### Point defects in crystals that contain tungsten: calculated maximum shift of a host atom and density of states near the Fermi level

For 10 point defects in crystals that contain tungsten, the table gives the maximum shift of a host atom and density of states near the Fermi level. These values come from calculations with PBEsol, carried out in the unnamed code.

\begin{tabular}{lrrrr}
\hline
crystal & crystal structure & defect & max. shift of a host atom (Å) & DOS within 0.4 eV of the Fermi level (states/eV per atom) \\
\hline
HfTi2WO8 & Pmm2 & Hf-on-Ti antisite (site 2 of 2), cell of 24 atoms & 0.3 & 0.146 \\
W3MoSi8 & P2/m & C interstitial, cell of 25 atoms & 0.3 & 0.164 \\
WP2 & Cmc2\_1 & P vacancy (5-fold site), cell of 35 atoms & 0.1 & 0.326 \\
TaWSi4 & C2/m & Si-on-W antisite, cell of 36 atoms & 0.1 & 0.234 \\
Ti3W3Sb2 & R32 & Ti-on-Sb antisite, cell of 32 atoms & 0.1 & 0.683 \\
Ta3WMo2 & Amm2 & Ta-on-Mo antisite (14-fold site), cell of 36 atoms & 0.0 & 0.718 \\
NbWSi3Ge & Pm & Ge-on-Si antisite (next to 4 Ge, 3 Nb, 1 Si and 2 W), cell of 24 atoms & 0.0 & 0.267 \\
RuW & WC type & Ru-on-W antisite, cell of 36 atoms & 0.0 & 0.839 \\
WMoB & P3m1 & W-on-Mo antisite, cell of 27 atoms & 0.0 & 0.395 \\
W2Mo & CdI2 type & W-on-Mo antisite, cell of 27 atoms & 0.0 & 0.516 \\
\hline
\end{tabular}

If we compare the maximum shift of a host atom with the density of states near the Fermi level, the one generally rises as the other falls, though not in every case. The Ti-on-Sb antisite in Ti3W3Sb2 does not fit this tendency: its maximum shift of a host atom is larger than that of the Ge-on-Si antisite in NbWSi3Ge (0.1 Å against 0.0 Å), yet its density of states near the Fermi level is higher (0.683 states/eV per atom against 0.267 states/eV per atom). The density of states near the Fermi level spans from 0.146 states/eV per atom for the Hf-on-Ti antisite in HfTi2WO8 up to 0.839 states/eV per atom for the Ru-on-W antisite in RuW.